Shear modulus and Debye temperature computed for a set of crystals of space group P2/m that contain platinum

Below are the shear modulus and Debye temperature of 11 crystals of space group P2/m that contain platinum. They were calculated with LAMMPS, using EAM.

```
crystal     shear modulus (GPa)  elastic Debye temperature (K)
CoNiPt                    53.69                          283.2
Cu2AgPt                   42.49                          252.4
Fe4Ni5Pt                  56.29                          345.7
Co4NiCu2Pt                59.32                          342.3
FeNiPdPt                  53.31                          285.6
AgAuPt2                   46.78                          214.3
FeNiPt2                   54.93                          262.6
Au2PdPt                   37.10                          191.6
Ni2PdPt                   56.98                          293.9
Ag2Au2Pt                  36.60                          198.2
CoPd2Pt                   71.40                          315.6
```

The calculated shear modulus was highest for CoPd2Pt (71.40 GPa) and lowest for Ag2Au2Pt (36.60 GPa). As a tendency, the shear modulus was higher for crystals with a higher Debye temperature. Fe4Ni5Pt was an exception when compared with CoPd2Pt. Its Debye temperature was higher, 345.7 K against 315.6 K, and yet its shear modulus was lower, 56.29 GPa against 71.40 GPa.